## Calculated minimum optical phonon frequency and density of crystals that contain nitrogen

Below are 11 crystals that contain nitrogen. Their minimum optical phonon frequency and density were computed at the MACE-MPA-0 level with MACE 0.3.16.

| crystal | structure | min. optical phonon at Γ (cm⁻¹) | density (g/cm³) |
|---|---|---|---|
| Sc3InN4 | Pm-3m | 160.4 | 5.4 |
| Al2GaBN4 | Pmm2 | 158.6 | 4.1 |
| GaIn3N4 | P-43m | 115.5 | 6.6 |
| TaNb3N4 | Pmm2 | 90.2 | 9.9 |
| Hf5Ti3N8 | C2/m | 89.9 | 10.9 |
| AlNO4 | P3_221 | 82.9 | 2.8 |
| HfCr3N4 | Cmmm | 79.1 | 8.5 |
| Zr2Hf3CN4 | R3m | 72.8 | 10.9 |
| RbAlCuN2 | P-4m2 | 59.6 | 4.0 |
| AlGa2AsN2 | P3m1 | 43.1 | 5.2 |
| Al3Ga2AsN4 | R3m | 38.3 | 4.4 |

Does the minimum optical phonon frequency follow the density? For these crystals, no clear pattern emerges. For Sc3InN4 the minimum optical phonon frequency is 160.4 cm⁻¹, the highest value in the table. For Al3Ga2AsN4 it is 38.3 cm⁻¹, the lowest value.